Calculations with PBEsol in the unnamed code gave the density of states near the Fermi level and volume per atom of the 9 crystals that contain silicon listed here.

| crystal | DOS within 0.2 eV of the Fermi level (states/eV per atom) | volume per atom (Å³) |
|---|---|---|
| Si6GeC (R3m) | 0.058 | 18.0 |
| Si7Sn3 (R3m) | 0.071 | 24.0 |
| CoPtSi2 (Pmc2_1) | 0.231 | 13.1 |
| VW2SiGe5 (Cm) | 0.353 | 14.4 |
| Ti2PdIrSi4 (Pm) | 0.445 | 14.2 |
| Hf2TiVSi4 (Pm) | 0.486 | 15.3 |
| VSi2 (Fddd) | 0.491 | 12.4 |
| Ti3SiN2 (Amm2) | 0.642 | 13.3 |
| TiSiN (I-4m2) | 0.724 | 11.0 |

The calculated density of states near the Fermi level was highest for TiSiN (0.724 states/eV per atom) and lowest for Si6GeC (0.058 states/eV per atom). Crystals with a higher density of states near the Fermi level mostly had a smaller volume per atom. Against this tendency, the volume per atom of Hf2TiVSi4 (15.3 Å³) was larger than that of CoPtSi2 (13.1 Å³), even though its density of states near the Fermi level was higher (0.486 states/eV per atom against 0.231 states/eV per atom). Averaged over the 4 crystals that contain titanium, the density of states near the Fermi level was 0.574 states/eV per atom. For the remaining crystals the mean was 0.241 states/eV per atom.